### Density of states near the Fermi level and maximum zone-centre phonon frequency without LO shift calculated for crystals of four elements

Using the unnamed code with r2SCAN, we calculated the density of states near the Fermi level and maximum zone-centre phonon frequency without LO shift of 10 crystals of four elements. The table summarizes the values.

| crystal | structure | DOS within 0.2 eV of the Fermi level (states/eV per atom) | max. phonon at Γ, no LO shift (cm⁻¹) |
|---|---|---|---|
| HfVWC2 | R3m | 0.296 | 675 |
| NbWCN | Pmm2 | 0.101 | 664 |
| WMoSiC | P3m1 | 0.313 | 606 |
| In3BAs2P2 | R3m | 0.025 | 700 |
| AuPdSiSb | P3m1 | 0.383 | 201 |
| Ti2VCN2 | I4/mmm | 0.399 | 692 |
| TiNb3C2N2 | P-6m2 | 0.405 | 721 |
| HfTi2NbN4 | P-6m2 | 0.414 | 682 |
| CaCuGeSe3 | P-6 | 0.298 | 270 |
| ZnIn2SiO6 | P4/mmm | 0.114 | 865 |

The highest maximum zone-centre phonon frequency without LO shift in the table belongs to ZnIn2SiO6 (865 cm⁻¹), and the lowest belongs to AuPdSiSb (201 cm⁻¹). In this table, the density of states near the Fermi level and the maximum zone-centre phonon frequency without LO shift show no clear relation to each other. Although HfVWC2 and CaCuGeSe3 share almost the same density of states near the Fermi level (0.296 states/eV per atom against 0.298 states/eV per atom), the maximum zone-centre phonon frequency without LO shift of HfVWC2 is 675 cm⁻¹ and that of CaCuGeSe3 is 270 cm⁻¹.